### Elastic constant C44, density, maximum zone-centre phonon frequency without LO shift and transverse speed of sound of crystals that contain hydrogen

The table lists elastic constant C44, density, maximum zone-centre phonon frequency without LO shift and transverse speed of sound for 9 crystals that contain hydrogen, calculated with SevenNet-l3i5+D3(BJ) in SevenNet 0.13.0.

| crystal | structure | C44 (GPa) | density (g/cm³) | max. phonon at Γ, no LO shift (cm⁻¹) | transverse speed of sound (km/s) |
|---|---|---|---|---|---|
| RbGaH8N4 | P4/n | 8.8 | 2.53 | 3478 | 1.9 |
| RbInH8N4 | P4/n | 8.4 | 2.82 | 3479 | 1.8 |
| KCdHCO3 | P-6m2 | 13.3 | 3.69 | 1429 | 2.0 |
| Na2InH4BrO4 | P4/nmm | 21.0 | 3.16 | 3558 | 2.0 |
| CeCuSnH | P-3m1 | 45.0 | 7.74 | 1078 | 2.0 |
| CeCuSiH | P-3m1 | 51.1 | 6.49 | 1290 | 2.6 |
| Na2InH4O4F | P4/nmm | 16.9 | 2.77 | 3384 | 2.1 |
| BaGaBH2O3 | P6_3/m | 30.2 | 4.53 | 1572 | 2.3 |
| Na2InH4IO4 | P4/nmm | 21.0 | 3.46 | 3526 | 1.9 |

Sorting by elastic constant C44 roughly sorts by transverse speed of sound as well, with higher transverse speeds of sound mostly among crystals of higher elastic constant C44. An exception: Na2InH4IO4 has a higher elastic constant C44 than KCdHCO3 (21.0 GPa against 13.3 GPa), yet its transverse speed of sound is lower (1.9 km/s against 2.0 km/s).

The transverse speed of sound is highest for CeCuSiH (2.6 km/s) and lowest for RbInH8N4 (1.8 km/s). Crystals that contain indium (4 in the table) average 1.9 km/s in transverse speed of sound, while the others average 2.2 km/s.